## Poisson's ratio and shear modulus of crystals that contain carbon, computed values

Listed here are 19 crystals that contain carbon together with their Poisson's ratio and shear modulus, which were computed with r2SCAN using the unnamed code.

```
crystal            Poisson's ratio  shear modulus (GPa)
Ni2BC (Amm2)                0.4026                53.36
TaNbC2 (P-6m2)              0.3229               117.11
Zr2PC (P-3m1)               0.3105                74.19
Ta4NbC5 (P-6m2)             0.3068               132.90
Ta2VWC2 (P3m1)              0.2799               140.30
Hf2Nb4C3 (C2/m)             0.2675               110.97
Ta3Mo3C5N (P2)              0.2467               205.85
Ti2CO (R-3m)                0.2461               145.77
Zr2HfC (P6_3/mmc)           0.2408                80.20
TiTaCN (P4/mmm)             0.2322               206.35
Ti2NbCN2 (P3m1)             0.2293               194.00
Hf3TaSiC (Aem2)             0.2202               123.64
Hf2TaC2N (P-3m1)            0.2134               200.22
Ta2NbC3 (I4/mmm)            0.2093               237.41
HfTi2CN2 (I4/mmm)           0.2059               197.15
HfTi2C3 (I4/mmm)            0.1995               187.49
TiTaC2 (P4/mmm)             0.1970               231.27
Hf2CN (P4/mmm)              0.1953               203.02
Zr2HfC2N (P3m1)             0.1952               187.05
```

The shear modulus and the Poisson's ratio tend to move in opposite directions: where the shear modulus is higher, the Poisson's ratio is mostly lower. The tendency does not hold for every pair. TiTaCN has the higher shear modulus (206.35 GPa against 187.05 GPa for Zr2HfC2N), yet its Poisson's ratio of 0.2322 is higher than that of Zr2HfC2N, at 0.1952.